Calculated electron affinity and band gap of films that contain aluminium

8 films that contain aluminium listed. Their electron affinity and band gap were calculated with HSEsol, run in VASP. Before these runs, all structures were relaxed with PBEsol.

```
crystal             crystal structure    film  electron affinity (eV)  band gap (eV)
AlPS4(100)                        I-4   5.5 Å                     2.9           4.03
Al2CO(11-20)                    P-6m2   8.6 Å                     2.5           3.24
Al2InAsP2(11-20)                 P3m1   4.0 Å                     3.5           2.66
Al3In2As2P3(11-20)                R3m   8.1 Å                     4.0           1.93
AlGaPN(11-20)                    P3m1   8.7 Å                     3.8           1.59
AlSb(110)                 zinc blende  10.9 Å                     4.3           1.06
Al2AsP(100)                    Pmn2_1   5.9 Å                     5.0           0.91
AlBSbAs(11-20)                    R3m   5.8 Å                     4.2           0.37
```

For band gap, AlPS4(100) is at the top with 4.03 eV and AlBSbAs(11-20) at the bottom with 0.37 eV. Trend: larger band gap, smaller electron affinity. It holds for most rows, not all. AlPS4(100) is an exception with respect to Al2CO(11-20). Its band gap is larger (4.03 eV against 3.24 eV), but its electron affinity is larger (2.9 eV against 2.5 eV).